Below are calculated values of the ionisation energy and band gap for 12 films with (010) faces that contain sulfur. The method is HSE06@PBE, and the program is GPAW. All structures had first been relaxed with PBE.

| crystal | crystal structure | film | ionisation energy (eV) | band gap (eV) |
|---|---|---|---|---|
| HfPbS3(010) | Pnma | 3.8 Å | 7.046 | 3.42 |
| Zn4SeS3(010) | Cm | 9.8 Å | 6.732 | 3.22 |
| Zn2SeS(010) | Pmc2_1 | 20.5 Å | 6.421 | 2.58 |
| BaS2(010) | C2/c | 4.8 Å | 5.876 | 2.95 |
| Cd3TeSeS(010) | Imm2 | 6.6 Å | 5.863 | 1.91 |
| SrLiSbS3(010) | P2_1/c | 12.4 Å | 5.557 | 1.98 |
| As2Te2S(010) | C2/m | 7.7 Å | 5.469 | 1.35 |
| SnS(010) | Pnma | 8.0 Å | 5.450 | 1.57 |
| Ge2TeS(010) | Cm | 6.0 Å | 5.290 | 1.25 |
| Ge5Te4S(010) | Cm | 8.3 Å | 5.060 | 1.25 |
| Ge4SnTe4S(010) | Cm | 4.2 Å | 5.039 | 1.33 |
| SnPb2S3(010) | P2_1/m | 6.3 Å | 4.656 | 0.91 |

The ionisation energy is highest for HfPbS3(010), with 7.046 eV. It is lowest for SnPb2S3(010), with 4.656 eV. Crystals with a larger band gap mostly have a higher ionisation energy as well. There are exceptions. Ge4SnTe4S(010) does not fit the pattern when set beside Ge2TeS(010). Its band gap is larger (1.33 eV against 1.25 eV). Its ionisation energy is lower (5.039 eV against 5.290 eV). The ionisation energy averages 5.048 eV over the 3 crystals that contain tin. Over the rest it averages 5.924 eV.